Comparing films that contain vanadium by density of states near the Fermi level and mean nearest-neighbour distance

Here are 9 films that contain vanadium with their density of states near the Fermi level and mean nearest-neighbour distance. Every value comes from a PBE calculation run in GPAW.

| crystal | crystal structure | film | DOS within 0.2 eV of the Fermi level (states/eV per atom) | mean nearest-neighbour distance (Å) |
|---|---|---|---|---|
| VPt2(001) | Immm | 12.6 Å | 1.2 | 2.70 |
| HfVGe(001) | I4/mmm | 21.6 Å | 0.7 | 2.66 |
| NbV(010) | – | 14 Å, V at the surface | 1.5 | 2.65 |
| NbV2Si6(001) | C222 | 6.5 Å | 1.0 | 2.52 |
| TiVSi4(010) | P2/c | 16.9 Å | 0.6 | 2.51 |
| TiVCo2Si2(010) | P2_1/m | 5.5 Å | 1.3 | 2.33 |
| Ta4Nb2V3C9(001) | – | 14 Å, Nb at the surface | 0.6 | 2.13 |
| TaVC2(10-10) | R-3m | 5.3 Å | 0.5 | 1.98 |
| VB(001) | Cmcm | 7.4 Å | 0.4 | 1.97 |

Look down the table and a trend appears: crystals whose mean nearest-neighbour distance is larger usually have a density of states near the Fermi level that is higher. The trend does not hold for HfVGe(001) and TiVCo2Si2(010). With 2.66 Å against 2.33 Å, HfVGe(001) is the one whose mean nearest-neighbour distance is larger, but its density of states near the Fermi level is lower (0.7 states/eV per atom against 1.3 states/eV per atom). With 2.66 Å and 2.65 Å, HfVGe(001) and NbV(010) are almost twins in mean nearest-neighbour distance. Their density of states near the Fermi level is another matter: 0.7 states/eV per atom for HfVGe(001), 1.5 states/eV per atom for NbV(010).